### Results for point defects in crystals that contain tellurium: change in volume per atom, distance to the site's neighbours, substitution energy and density of states near the Fermi level

Using HSE06 in the unnamed plane-wave code, we calculate the change in volume per atom, distance to the site's neighbours, substitution energy and density of states near the Fermi level for each of 8 point defects in crystals that contain tellurium. The table shows the values.

| crystal | crystal structure | defect | change in volume (%) | mean distance to neighbours (Å) | substitution energy (eV) | DOS within 0.4 eV of the Fermi level (states/eV per atom) |
|---|---|---|---|---|---|---|
| InTe | rock salt | Pb-doped, cell of 32 atoms | 1.0 | 3.17 | -0.01 | 0.40 |
| GeSn2Te4 | P-1 | Bi-doped, cell of 35 atoms | 0.9 | 3.12 | 0.04 | 0.31 |
| PdTe | NiAs type | I-doped, cell of 32 atoms | 0.8 | 2.91 | 0.69 | 0.42 |
| Hf5Te4 | I4/m | I-doped, cell of 27 atoms | -0.1 | 2.97 | 1.22 | 0.43 |
| NbTe2 | C2/m | Bi-doped, cell of 27 atoms | -0.4 | 2.93 | 1.31 | 0.34 |
| ScInTe2 | R3m | Bi-doped, cell of 28 atoms | -0.4 | 3.03 | 1.74 | 0.11 |
| ZrTe | WC type | Cl-doped, cell of 36 atoms | -0.9 | 2.86 | 1.16 | 0.27 |
| GaTe | rock salt | P-doped, cell of 32 atoms | -2.1 | 2.65 | 0.66 | 0.34 |

- Of all entries, Pb-doped InTe shows the largest distance to the site's neighbours (3.17 Å) and P-doped GaTe the smallest distance to the site's neighbours (2.65 Å).
- Sorting the rows by change in volume per atom shows that the distance to the site's neighbours mostly grows along with it, so a larger change in volume per atom tends to mean a larger distance to the site's neighbours.
- I-doped PdTe and Bi-doped ScInTe2 go against this tendency. The change in volume per atom of I-doped PdTe is larger (0.8 % against -0.4 %), yet its distance to the site's neighbours is smaller (2.91 Å against 3.03 Å).

The defects are neutral, and their energies refer to atoms exchanged with the pure elements.